For 7 crystals of three elements I ran PET-MAD-S 1.6 calculations in UPET 0.3.1. The table shows the resulting elastic constant C13 and elastic constant C33.

```
crystal    structure  C13 (GPa)  C33 (GPa)
HfSnS4         P-4m2      44.13       68.2
Zn2In3Ag3      P-6m2      53.55      119.3
Li6AlPb5        P3m1      23.22       56.1
Y3Ge2F         P-4m2      57.46       96.5
Pd4SiSn3          R3      73.60      153.5
Si4GeSn3         R3m      35.56      124.7
SiSnC2         I-42d     122.09      280.3
```

SiSnC2 has the highest elastic constant C13 in the table at 122.09 GPa, and Li6AlPb5 has the lowest elastic constant C13 at 23.22 GPa. The elastic constant C13 and the elastic constant C33 follow each other fairly well: a higher elastic constant C13 mostly means a higher elastic constant C33, with some exceptions.

It doesn't hold for every pair. For Y3Ge2F I get an elastic constant C13 of 57.46 GPa and an elastic constant C33 of 96.5 GPa, for Si4GeSn3 an elastic constant C13 of 35.56 GPa and an elastic constant C33 of 124.7 GPa, so Y3Ge2F has the higher elastic constant C13 but its elastic constant C33 is lower. Taking only the 3 crystals that contain silicon, the average elastic constant C13 is 77.08 GPa. The remaining crystals average 44.59 GPa.